Calculations with PBE+D3(BJ) in GPAW 26.7.0 supplied the band gaps shown for the 12 crystals of three elements in this table. Before these calculations, each structure was relaxed with r2SCAN+D3(BJ). The mean atomic mass needs no calculation of this kind, since it is fixed by the formula of each crystal.

```
crystal    structure  mean atomic mass (u)  band gap (eV)
B2PN            P3m1                  16.7           0.00
Ga8P3N5         P3m1                  45.0           0.00
Zn2PBr          P3m1                  60.4           0.00
B8P3N5          P3m1                  15.6           0.00
BiSb5Te9          Cm                 131.1           0.21
ZnIn2S4       P6_3mc                  60.5           0.24
Sb4Te3Se3         Pm                 110.7           0.32
Bi2Te2Se         R3m                 150.4           0.61
CuTe2I        P2_1/c                 111.4           0.69
Sn2SeS3         C2/m                  68.8           0.94
Ge2CO2         I-4m2                  37.9           1.46
AlB6N7          Fmm2                  13.6           3.20
```

Whatever the mean atomic mass, the band gap varies without any evident dependence on it in this set. The 4 crystals that contain phosphorus have a mean band gap of 0.00 eV, while the remaining ones average 0.96 eV.